The table below holds the ionisation energy and minimum direct gap of 6 sheets that contain tellurium. All values were calculated with PBE+D3 in CP2K.

```
crystal                       form  ionisation energy (eV)  minimum direct gap (eV)
BiSbTe3                   2 layers                    4.20                     0.46
Bi2Te3                    2 layers                    5.15                     0.58
GaInTe2               single layer                    5.36                     1.48
Sb2Te3                    3 layers                    3.95                     0.22
GaTe       turned 180°, Te over Ga                    4.86                     1.07
BiSbTe2Se  turned 180°, Te over Te                    5.14                     0.78
```

- A higher ionisation energy mostly goes with a larger minimum direct gap.
- An exception is Bi2Te3: its ionisation energy is higher than that of GaTe (5.15 eV against 4.86 eV), yet its minimum direct gap is smaller (0.58 eV against 1.07 eV).
- The ionisation energy ranges from 3.95 eV for Sb2Te3 to 5.36 eV for GaInTe2.